The density and mean nearest-neighbour distance of crystals that contain oxygen

We computed the density and mean nearest-neighbour distance of 9 crystals that contain oxygen at the SevenNet-l3i5 level in SevenNet 0.13.0, and the table gathers the values. Not all of these crystals are necessarily accessible in practice, since calculations of this kind cannot show whether they can be made, and some exist only on paper.

| crystal | density (g/cm³) | mean nearest-neighbour distance (Å) |
|---|---|---|
| CdCoO2 (Pmmm) | 7.015 | 2.27 |
| Sr2CoWO6 (I4/m) | 6.596 | 2.10 |
| Zr7N4O8 (P-1) | 5.646 | 2.12 |
| ZrHfSi2O8 (C222) | 5.375 | 1.85 |
| BaNi4O8 (R-3m) | 4.590 | 1.96 |
| ScAl2InO6 (P2_1/c) | 4.560 | 1.85 |
| TiMnO3 (R-3) | 4.448 | 1.94 |
| Ti3NbO8 (P6_3mc) | 4.144 | 1.97 |
| GeO2 (Ima2) | 2.882 | 1.76 |

- Looking at the density, the largest value belongs to CdCoO2 (7.015 g/cm³) and the smallest to GeO2 (2.882 g/cm³).
- As a rule, though not a strict one, the mean nearest-neighbour distance increases along with the density.
- Compare ZrHfSi2O8 and Ti3NbO8. ZrHfSi2O8 has the higher density, 5.375 g/cm³ against 4.144 g/cm³, yet the mean nearest-neighbour distance of ZrHfSi2O8, at 1.85 Å, is smaller than the 1.97 Å of Ti3NbO8.